The following values are calculated, not measured: gap between filled and empty levels and substitution energy for 14 point defects in crystals that contain chlorine, obtained with r2SCAN in the unnamed code.

```
crystal     crystal structure                             defect  gap between filled and empty levels (eV)  substitution energy (eV)
Cs2LiYCl6               Fm-3m         Tl-doped, cell of 40 atoms                                      5.45                     2.539
Cs2AlAgCl6              Fm-3m         Sn-doped, cell of 40 atoms                                      0.07                     2.669
Cd2AgCCl                 P4mm         Ni-doped, cell of 30 atoms                                      0.42                     0.071
Rb3Cr2Cl9            P6_3/mmc         Ta-doped, cell of 28 atoms                                      0.03                     0.994
Th2BrN2Cl              P2_1/m         Te-doped, cell of 24 atoms                                      0.06                     2.958
Ag5PS4Cl2                Amm2         Si-doped, cell of 48 atoms                                      0.00                    -0.588
Li5NCl2                  R-3m          O-doped, cell of 32 atoms                                      0.00                    -1.826
K3I2Cl                  P-3m1         Te-doped, cell of 24 atoms                                      0.00                     2.711
LiCl                rock salt         Ag-doped, cell of 54 atoms                                      5.13                     3.108
SrCl2                fluorite         Ca-doped, cell of 48 atoms                                      5.87                     0.548
K2PdCl4                P4/mmm         Na-doped, cell of 28 atoms                                      1.67                     0.641
NaLiAg2Cl4               Pmm2         Pb-doped, cell of 32 atoms                                      0.00                     3.296
GaTeCl                      –  Sn-doped, sheet, cell of 36 atoms                                      0.61                     1.397
Ca2NCl                   R-3m         Ge-doped, cell of 28 atoms                                      0.36                     3.779
```

Comparing the gap between filled and empty levels with the substitution energy across the table, no consistent relation emerges. At the upper end of the substitution energy values is Ge-doped Ca2NCl with 3.779 eV. At the lower end is O-doped Li5NCl2 with -1.826 eV. The defects are neutral, and their energies refer to atoms exchanged with the pure elements.